## Computed volume per atom, transverse speed of sound, shear modulus and longitudinal speed of sound for crystals of space group Amm2

For 13 crystals of space group Amm2, we calculated the volume per atom, transverse speed of sound, shear modulus and longitudinal speed of sound. The calculations used PET-OMAD-S and were carried out in UPET.

```
crystal      volume per atom (Å³)  transverse speed of sound (km/s)  shear modulus (GPa)  longitudinal speed of sound (km/s)
BaHfPt2                      25.1                               1.1                 14.6                                2.72
Lu3In2Pt3Sn                  20.3                               1.8                 41.1                                3.54
AlIn3Sb3As                   31.5                               2.0                 21.7                                3.70
ZnSnAs2                      25.1                               2.2                 26.7                                4.07
La2ZnSi                      25.5                               2.4                 34.4                                4.13
RbNbS3                       23.5                               2.2                 19.3                                4.22
Mg5Al3                       19.7                               2.0                  8.3                                5.22
Ti4TaNbRu6                   14.6                               3.0                 88.5                                5.78
WMoO6                        14.0                               3.2                 58.1                                6.18
IrMoO5                       12.9                               3.5                 81.4                                6.75
Nb6BC3                       11.9                               4.1                141.0                                7.23
TiTaNbN3                     10.3                               4.4                189.5                                7.41
Sc6Al3GaN10                  10.3                               6.0                161.8                                9.71
```

There is a clear tendency here. The transverse speed of sound is usually higher when the shear modulus is higher. Compare Lu3In2Pt3Sn with RbNbS3. The shear modulus is 41.1 GPa for Lu3In2Pt3Sn and 19.3 GPa for RbNbS3. The transverse speed of sound is 1.8 km/s for Lu3In2Pt3Sn and 2.2 km/s for RbNbS3. So Lu3In2Pt3Sn has the higher shear modulus but the lower transverse speed of sound. The 4 crystals that contain niobium have a mean shear modulus of 109.6 GPa. The others average 49.8 GPa.